Formation energy, elastic constant C12 and elastic constant C44 of crystals that contain oxygen

We calculate the formation energy, elastic constant C12 and elastic constant C44 of 9 crystals that contain oxygen with MACE-MPA-0 in MACE and collect the values in the table below.

```
crystal     structure  formation energy (eV/atom)  C12 (GPa)  C44 (GPa)
MgSc2PbO6       P-6m2                     -2.4964        188       49.5
In2Cu2O5     P6_3/mmc                     -1.0874        148       27.1
Mg3CuO4         Pm-3m                     -2.2868        108      111.8
Zr3Hf2O10      I4/mmm                     -3.5341        268       44.1
InAg5PO6         P312                     -0.8915        102       22.7
LaNdO3           P3m1                     -3.5510        119       61.4
NbSnPb2O6      P4/mmm                     -1.7952        111       47.4
Zn3CdTe2O2      P-4m2                     -0.7594         60       11.1
RbLaAu4O8         I-4                     -1.0843         58       36.6
```

The formation energy and the elastic constant C44 largely move in opposite directions. Compare Mg3CuO4 with Zr3Hf2O10: Mg3CuO4 has the higher formation energy (-2.2868 eV/atom versus -3.5341 eV/atom) but the higher elastic constant C44 (111.8 GPa versus 44.1 GPa). LaNdO3 shows the lowest formation energy, -3.5510 eV/atom, and Zn3CdTe2O2 the highest, -0.7594 eV/atom.